**Table of energy above the bulk, electron affinity, band gap and ionisation energy for sheets that contain bromine**

Here we compare 13 sheets that contain bromine. We calculate their energy above the bulk, electron affinity, band gap and ionisation energy with PBE+D3(BJ), using Quantum ESPRESSO.

\begin{tabular}{lrrrrr}
\hline
crystal & form & energy above the bulk (J/m²) & electron affinity (eV) & band gap (eV) & ionisation energy (eV) \\
\hline
BiBr3 & single layer & 0.176 & 4.183 & 3.0 & 7.170 \\
BiSbBr6 & single layer & 0.182 & 4.191 & 2.6 & 6.765 \\
Mg2SnBr6 & 2 layers & 0.187 & 3.443 & 2.8 & 6.228 \\
Mg2BrCl3 & single layer & 0.189 & 2.251 & 5.6 & 7.857 \\
ZnCdBr2Cl2 & single layer & 0.202 & 3.702 & 3.5 & 7.224 \\
Mg2Br3Cl & 2 layers & 0.206 & 2.540 & 4.8 & 7.306 \\
ZnSnBr6 & 2 layers & 0.207 & 5.189 & 1.9 & 7.069 \\
AlBr3 & 3 layers & 0.208 & 3.213 & 3.7 & 6.898 \\
CdBr2 & 2 layers & 0.210 & 4.140 & 3.1 & 7.199 \\
CdHgBr4 & 2 layers & 0.211 & 4.923 & 2.0 & 6.937 \\
GaCuBr4 & 3 layers & 0.257 & 4.865 & 0.3 & 5.182 \\
Sn2BrN & single layer & 0.290 & 4.793 & 0.5 & 5.314 \\
AuBr & 2 layers & 0.312 & 3.684 & 1.6 & 5.294 \\
\hline
\end{tabular}

- The electron affinity ranges from 2.251 eV for Mg2BrCl3 to 5.189 eV for ZnSnBr6.
- Crystals with a larger band gap mostly have a smaller electron affinity.
- BiBr3 and AuBr break the tendency. The band gap is larger for BiBr3 (3.0 eV, against 1.6 eV), while the electron affinity is larger for BiBr3 (4.183 eV, against 3.684 eV).
- The 3 crystals that contain magnesium have a mean electron affinity of 2.745 eV, while the others average 4.288 eV.